Using the unnamed code at the r2SCAN level, the surface energy, mean nearest-neighbour distance, work function and density of states near the Fermi level were obtained for 10 films that contain platinum. They are listed below.

| crystal | crystal structure | film | surface energy (J/m²) | mean nearest-neighbour distance (Å) | work function (eV) | DOS within 0.2 eV of the Fermi level (states/eV per atom) |
|---|---|---|---|---|---|---|
| Pt3Ru2(10-11) | R-3m | 4.7 Å | 2.35 | 2.58 | 5.2 | 1.5 |
| NbPt8(001) | I4/mmm | 5.9 Å | 2.31 | 2.71 | 5.3 | 0.9 |
| Y2ZnPt(110) | P4/mmm | 5.0 Å | 1.14 | 2.84 | 3.3 | 0.9 |
| InPt3(111) | Cu3Au type | 9.2 Å | 1.44 | 2.79 | 4.9 | 0.9 |
| GdPt3(111) | Cu3Au type | 11.8 Å | 1.64 | 2.87 | 4.3 | 0.8 |
| ThPt2Si2(100) | P4/nmm | 4.3 Å | 1.53 | 2.53 | 4.3 | 0.7 |
| Cu4Pt(001) | Immm | 6.5 Å | 1.96 | 2.50 | 4.5 | 0.4 |
| Al2Pt(100) | I4/mcm | 12.2 Å | 1.49 | 2.56 | 4.1 | 0.4 |
| TiPt3(111) | Cu3Au type | 13.5 Å | 1.84 | 2.66 | 5.3 | 0.4 |
| Li2PtSb(110) | F-43m | 4.5 Å | 0.62 | 2.59 | 3.7 | 0.4 |

Crystals with a higher surface energy mostly have a larger work function as well. The tendency does not hold for GdPt3(111) and InPt3(111). Although GdPt3(111) has the higher surface energy of the two (1.64 J/m², 1.44 J/m²), its work function of 4.3 eV is smaller than the 4.9 eV of InPt3(111).